### Data for films with (010) faces: calculated minimum direct gap, electron affinity and ionisation energy

The table below lists the minimum direct gap, electron affinity and ionisation energy of 11 films with (010) faces. All values were calculated with r2SCAN in VASP. All structures were first relaxed with PBE. Only then were the listed properties calculated, with a different method.

```
crystal,crystal structure,film,minimum direct gap (eV),electron affinity (eV),ionisation energy (eV)
Nb2Se3(010),P2_1/m,3.4 Å,0.18,4.658,4.82
SiGeO4(010),Cmmm,12.4 Å,2.65,5.570,8.17
Na2S(010),Pnma,10.8 Å,2.38,1.911,4.29
TaNO(010),P2_1/c,10.1 Å,0.91,2.351,3.26
Sc2Se3(010),Pnma,5.7 Å,1.61,4.578,6.18
GaAlN2(010),Pmc2_1,11.0 Å,2.63,3.466,5.98
Si4GeC3(010),Cm,6.4 Å,1.31,4.253,5.06
Al3AsP2(010),Imm2,5.9 Å,0.87,5.086,5.55
SrCO3(010),Pnma,10.3 Å,4.48,1.849,6.32
GeSe2(010),Fdd2,22.1 Å,1.38,4.653,6.02
TiO2(010),Pbca,9.3 Å,3.01,5.285,8.29
```

Of the crystals listed, SrCO3(010) has the largest minimum direct gap, at 4.48 eV, and Nb2Se3(010) has the smallest minimum direct gap, at 0.18 eV. As a rule, crystals with a higher ionisation energy also have a larger minimum direct gap, though the tendency is not strict.

One exception is Al3AsP2(010). Its ionisation energy is higher than that of Na2S(010) (5.55 eV against 4.29 eV), yet its minimum direct gap is smaller (0.87 eV against 2.38 eV). For the 4 crystals that contain oxygen, the mean minimum direct gap comes to 2.76 eV. The remaining crystals give a mean of 1.48 eV.